**Table of band gap and volume per atom for crystals of space group R3 that contain nitrogen**

The table lists band gap and volume per atom for 10 crystals of space group R3 that contain nitrogen, calculated with PBEsol in VASP 6.6.1. Mean atomic mass is listed for reference. It is determined by the formula and not by the calculations.

```
crystal	band gap (eV)	mean atomic mass (u)	volume per atom (Å³)
Pt4As7N	0.000	109.9	16.9
W2MoN3	0.000	84.3	11.6
WMoN2	0.000	77.0	9.9
Zr3Sn3N8	1.076	53.0	15.3
Ga2AsN3	0.000	42.7	12.5
Si3Sn3N8	1.460	39.5	12.1
Y2Sc3GaN6	0.947	38.9	14.1
AlAs2N3	0.000	36.5	13.1
CsCdN3O6	2.264	34.8	14.6
Ga2BN3	2.577	32.0	9.3
```

The 3 crystals that contain arsenic have a mean band gap of 0.000 eV. The others have a mean of 1.189 eV. On the whole, band gap decreases as mean atomic mass increases. Entries with a higher mean atomic mass mostly show a smaller band gap. Compare Zr3Sn3N8 (mean atomic mass 53.0 u, band gap 1.076 eV) with AlAs2N3 (mean atomic mass 36.5 u, band gap 0.000 eV). Here the crystal with the higher mean atomic mass has the larger band gap. With PBEsol, calculated band gaps usually fall below the measured values.